Comparing films with (11-20) faces by surface energy and band gap

The table below lists the surface energy and band gap of 8 films with (11-20) faces, all calculated with PBEsol in the unnamed plane-wave code.

| crystal | crystal structure | film | surface energy (J/m²) | band gap (eV) |
|---|---|---|---|---|
| Zr2CN(11-20) | R-3m | 6.5 Å | 3.2 | 0.000 |
| MoN(11-20) | P6_3/mmc | 7.1 Å | 2.7 | 0.000 |
| CoPd(11-20) | WC type | 6.6 Å | 2.1 | 0.000 |
| HfTiCo2Sb2(11-20) | R3m | 8.4 Å | 2.0 | 0.173 |
| AlGaInP3(11-20) | P3m1 | 5.9 Å | 0.9 | 0.516 |
| CuAu2Sn3(11-20) | R-3c | 11.1 Å | 0.8 | 0.000 |
| MgBe2As2(11-20) | P-3m1 | 3.8 Å | 0.7 | 1.757 |
| AlAgS2(11-20) | P3m1 | 15.7 Å | 0.4 | 1.524 |

One trend stands out: when the band gap is larger, the surface energy is in most cases lower. Looking closely, HfTiCo2Sb2(11-20) and CuAu2Sn3(11-20) do not fit the pattern. The band gap is 0.173 eV for HfTiCo2Sb2(11-20) and 0.000 eV for CuAu2Sn3(11-20), while the surface energy is 2.0 J/m² for HfTiCo2Sb2(11-20) and 0.8 J/m² for CuAu2Sn3(11-20), so the surface energy of HfTiCo2Sb2(11-20) is higher. A quick scan shows that the surface energy ranges from 0.4 J/m² for AlAgS2(11-20) up to 3.2 J/m² for Zr2CN(11-20).